# Density, density of states near the Fermi level and lattice parameter a in crystals of the CsCl type from calculations

I calculated the density, density of states near the Fermi level and lattice parameter a of 7 crystals of the CsCl type with vdW-DF3-opt2. The program used was Quantum ESPRESSO. The results are collected in the table.

```
crystal  density (g/cm³)  DOS within 0.2 eV of the Fermi level (states/eV per atom)   a (Å)
CuPd                10.6                                                      0.969  2.9831
AlPd                 7.7                                                      0.316  3.0585
LiPd                 7.3                                                      0.344  2.9607
NiPt                16.3                                                      1.718  2.9561
AlRu                 8.0                                                      0.797  2.9886
GaCo                 9.2                                                      0.724  2.8517
AlNi                 6.0                                                      0.407  2.8735
```

Of all crystals in the table, NiPt has the highest density of states near the Fermi level, at 1.718 states/eV per atom. AlPd has the lowest density of states near the Fermi level, at 0.316 states/eV per atom. The density of states near the Fermi level and the density seem to rise together. There may be exceptions to this. One exception can be seen when AlNi is compared with AlPd. AlNi has the higher density of states near the Fermi level, 0.407 states/eV per atom against 0.316 states/eV per atom. But its density is lower, 6.0 g/cm³ against 7.7 g/cm³. The mean density of states near the Fermi level differs between two groups. It is 0.507 states/eV per atom for the 3 crystals that contain aluminium. It is 0.939 states/eV per atom for the others.